Films with (10-10) faces, calculated density of states near the Fermi level, surface energy, mean nearest-neighbour distance and work function

Calculations with PBEsol in VASP 6.6.1 gave the density of states near the Fermi level, surface energy, mean nearest-neighbour distance and work function shown here. The set covers 8 films with (10-10) faces.

```
crystal        crystal structure    film  DOS within 0.2 eV of the Fermi level (states/eV per atom)  surface energy (J/m²)  mean nearest-neighbour distance (Å)  work function (eV)
Re2N(10-10)             P6_3/mmc   7.4 Å                                                       0.65                  3.084                                 2.11                 5.4
NbReSi(10-10)              P-62m  17.7 Å                                                       0.57                  2.872                                 2.51                 4.5
CoPt(10-10)                 R-3m   5.4 Å                                                       1.25                  2.285                                 2.48                 5.1
VP(10-10)              NiAs type  10.7 Å                                                       0.86                  1.911                                 2.33                 4.8
Zr(10-10)                    hcp  13.8 Å                                                       1.27                  1.812                                 3.10                 3.9
Sc2Al(10-10)            P6_3/mmc  16.8 Å                                                       1.09                  1.560                                 2.86                 3.7
Si2C(10-10)                P-3m1   8.3 Å                                                       0.26                  1.387                                 1.87                 4.9
RhPb(10-10)               P6/mmm  18.0 Å                                                       0.58                  1.055                                 2.73                 4.1
```

The mean nearest-neighbour distance is largest for Zr(10-10) and smallest for Si2C(10-10). The two values are 3.10 Å and 1.87 Å. A larger mean nearest-neighbour distance usually goes with a smaller work function in this table. Compare Re2N(10-10) and Si2C(10-10). Re2N(10-10) has the larger mean nearest-neighbour distance, 2.11 Å against 1.87 Å. Its work function, 5.4 eV, is still larger than the 4.9 eV of Si2C(10-10).